**Maximum shift of a host atom, outward shift of the neighbours, density of states near the Fermi level and defect formation energy for a set of nitrogen vacancies in crystals that contain nitrogen**

For 9 nitrogen vacancies in crystals that contain nitrogen, the table gives the maximum shift of a host atom, outward shift of the neighbours, density of states near the Fermi level and defect formation energy as obtained from PBEsol calculations carried out with VASP 6.6.1.

```
crystal    crystal structure                                               defect  max. shift of a host atom (Å)  mean outward shift of neighbours (Å)  DOS within 0.4 eV of the Fermi level (states/eV per atom)  defect formation energy (eV)
AlGaAsN                 P3m1                          N vacancy, cell of 35 atoms                           0.91                                −0.158                                                      0.197                           1.3
HfMoN2                 P-6m2  N vacancy (next to 3 Hf and 3 Mo), cell of 31 atoms                           0.17                                −0.087                                                      0.398                           1.4
Fe3N                  P6_322                          N vacancy, cell of 23 atoms                           0.05                                −0.051                                                      0.962                           1.3
TaWMoN3                 P3m1   N vacancy (next to 3 Ta and 3 W), cell of 23 atoms                           0.06                                −0.012                                                      0.420                           2.3
ZrMoN2                 P-6m2                          N vacancy, cell of 35 atoms                           0.07                                 0.007                                                      0.319                           3.2
ZrHf4N5                 R-3m            N vacancy (site 1 of 3), cell of 29 atoms                           0.05                                 0.045                                                      0.309                           3.6
HfTiCN                 I-4m2  N vacancy (next to 4 Hf and 2 Ti), cell of 31 atoms                           0.07                                 0.054                                                      0.299                           3.7
HfTi3N4                 Pmmm            N vacancy (site 2 of 3), cell of 31 atoms                           0.08                                 0.064                                                      0.396                           3.0
HfTi3C2N2               Pmm2            N vacancy (site 1 of 2), cell of 31 atoms                           0.13                                 0.079                                                      0.290                           3.3
```

As a rule, though not always, a crystal with a higher defect formation energy also has a larger outward shift of the neighbours. An exception is found in the N vacancy in ZrHf4N5 and the N vacancy in HfTi3N4, where the crystal with the higher defect formation energy, the N vacancy in ZrHf4N5 (3.6 eV against 3.0 eV), has the smaller outward shift of the neighbours, 0.045 Å against 0.064 Å.

Averaged over the 3 crystals that contain titanium, the outward shift of the neighbours is 0.066 Å. For the remaining crystals the mean is −0.043 Å. Of the crystals listed, the N vacancy in HfTi3C2N2 has the largest outward shift of the neighbours, 0.079 Å, and the N vacancy in AlGaAsN the smallest, −0.158 Å.